Computed minimum direct gaps for crystals of three elements

We consider 14 crystals of three elements. Their minimum direct gaps were calculated at the r2SCAN+SOC level with the unnamed plane-wave code and are listed in the table. The calculations start from structures that had been relaxed with r2SCAN. Unlike the other columns, the mean atomic mass is fixed by the formula and was not calculated.

```
crystal    structure  minimum direct gap (eV)  mean atomic mass (u)
LaYSe3          Pnma                     2.14                 92.95
CdSiP2         I-42d                     1.60                 50.61
Ga3In2N5       I-4m2                     0.86                 50.88
Ca3GeS         Pm-3m                     0.25                 44.98
LaLuSe3         Pnma                     2.12                110.16
AlIn2N3         C2/m                     1.75                 49.77
HfTiSe4        P-4m2                     0.26                 90.37
ZnGeO3           R-3                     3.36                 37.20
LaHS          P4/nmm                     0.39                 57.33
YAlN2           C2/m                     1.00                 35.98
LaScSe3         Pnma                     1.54                 84.16
HgGeS           P3m1                     1.63                101.76
ZrHf3O8        P-42m                     5.08                 62.89
Al3Ga2As5      I-4m2                     1.52                 59.50
```

Sorting the crystals by mean atomic mass does not bring any clear order into their minimum direct gaps. The largest minimum direct gap in the table belongs to ZrHf3O8 (5.08 eV), and the smallest to Ca3GeS (0.25 eV).